Computed formation energy, net spin moment per atom outside the frozen 4f shells and volume per atom of selected crystals of three elements

This table lists the formation energy, net spin moment per atom outside the frozen 4f shells and volume per atom of 16 crystals of three elements, calculated with PBE in VASP 6.6.1.

\begin{tabular}{lrrr}
\hline
crystal & formation energy (eV/atom) & net moment per atom, without frozen 4f (μB) & volume per atom (Å³) \\
\hline
PrCoBi (Pnma) & -0.34 & 0.117 & 23.12 \\
Pr6Fe16Ge7 (Fm-3m) & -0.17 & 1.018 & 16.54 \\
TmCo2As2 (P4/nmm) & -0.69 & 0.107 & 15.49 \\
Ho4Mn3B6 (R-3m) & -0.38 & 0.096 & 13.30 \\
Tb3Co4P4 (Pmmm) & -1.05 & 0.000 & 15.47 \\
Tm4Ni2C5 (Pmm2) & -0.41 & 0.000 & 13.61 \\
HoNi4B (P6/mmm) & -0.51 & 0.000 & 12.27 \\
TbFe4B4 (P4\_2/n) & -0.48 & 0.084 & 10.24 \\
TmNiSi (P2\_13) & -0.75 & 0.000 & 17.72 \\
TbFe4Sb8 (I4/mmm) & 0.22 & 0.782 & 22.16 \\
DyFe4Si2 (Pmn2\_1) & -0.47 & 0.000 & 13.52 \\
ErHfNi4 (P-3m1) & -0.46 & 0.000 & 14.38 \\
SmCo10Mo2 (Immm) & -0.01 & 0.959 & 12.86 \\
Tm2Ni3Si5 (Ibam) & -0.78 & 0.000 & 14.77 \\
Dy12In3Co2 (I4/mmm) & -0.27 & 0.000 & 27.25 \\
TbCd4Co (P-62m) & -0.08 & 0.148 & 21.07 \\
\hline
\end{tabular}

Of the crystals listed, TbFe4Sb8 has the highest formation energy (0.22 eV/atom) and Tb3Co4P4 the lowest (−1.05 eV/atom). The formation energy and the net spin moment per atom outside the frozen 4f shells broadly increase together: where the formation energy is higher, the net spin moment per atom outside the frozen 4f shells is usually larger.

One case that departs from this is Dy12In3Co2, whose formation energy of −0.27 eV/atom exceeds the −0.69 eV/atom of TmCo2As2, while its net spin moment per atom outside the frozen 4f shells of 0.000 μB is smaller than the 0.107 μB of TmCo2As2. For the 4 crystals that contain thulium, the formation energy averages −0.66 eV/atom. The other crystals average −0.33 eV/atom.